**Band gap, density and mean nearest-neighbour distance for crystals that contain tantalum**

Calculated values of band gap, density and mean nearest-neighbour distance for 11 crystals that contain tantalum follow. Method: r2SCAN+D3(BJ)-ATM. Program: the unnamed code. The mean atomic mass requires no calculation beyond the formula.

| crystal | structure | band gap (eV) | mean atomic mass (u) | density (g/cm³) | mean nearest-neighbour distance (Å) |
|---|---|---|---|---|---|
| KLiTaNbO6 | R3 | 3.3 | 42 | 5.6 | 1.988 |
| TaSe5 | Cmcm | 0.0 | 96 | 6.4 | 2.522 |
| K2TaBiO6 | Amm2 | 0.0 | 56 | 6.9 | 2.149 |
| TaWS4 | Cm | 0.0 | 82 | 7.3 | 2.421 |
| LaTaO4 | P2/c | 4.4 | 64 | 7.7 | 2.001 |
| LiTa2AgO6 | R3 | 2.8 | 57 | 8.3 | 1.991 |
| Ta2O5 | C2/c | 3.7 | 63 | 8.8 | 1.890 |
| TaWMo2P4 | Pmm2 | 0.0 | 85 | 9.7 | 2.456 |
| TaWMo2As4 | Pmm2 | 0.0 | 107 | 10.9 | 2.551 |
| TaNO | P2_1/c | 2.3 | 70 | 11.0 | 2.020 |
| TaWMo2N4 | Pmm2 | 0.0 | 77 | 12.4 | 2.165 |

The largest mean nearest-neighbour distance belongs to TaWMo2As4, at 2.551 Å. The smallest mean nearest-neighbour distance belongs to Ta2O5, at 1.890 Å. A higher mean atomic mass mostly goes with a larger mean nearest-neighbour distance in this table. LaTaO4 runs against this: its mean atomic mass is higher than that of K2TaBiO6 (64 u against 56 u), yet its mean nearest-neighbour distance is smaller (2.001 Å against 2.149 Å).